The following table holds calculated mean nearest-neighbour distance and effective electron mass for 7 crystals that contain carbon. The calculations used SCAN+rVV10 and were run in VASP 6.6.1.

| crystal | structure | mean nearest-neighbour distance (Å) | electron mass (mₑ) |
|---|---|---|---|
| ZnCN2 | R-3m | 1.459 | 0.7 |
| Hf2CN4 | P-3m1 | 1.705 | 0.9 |
| Al2InSi3C3N3 | P31m | 1.860 | 0.4 |
| CdHg2C3N6 | C2/m | 1.521 | 0.6 |
| Cd2HgC3N6 | C2/m | 1.516 | 0.8 |
| Al2CO | R-3m | 1.943 | 0.3 |
| Al2CO | I-42d | 1.918 | 0.4 |

A larger mean nearest-neighbour distance is, for the most part, accompanied by a smaller effective electron mass. Hf2CN4 and ZnCN2 depart from this pattern. The mean nearest-neighbour distance is larger for Hf2CN4 (1.705 Å) than for ZnCN2 (1.459 Å), yet the effective electron mass of Hf2CN4, at 0.9 mₑ, is larger than the 0.7 mₑ found for ZnCN2.

The calculations say nothing about whether each of these crystals can be made. Some of them have so far existed only on paper.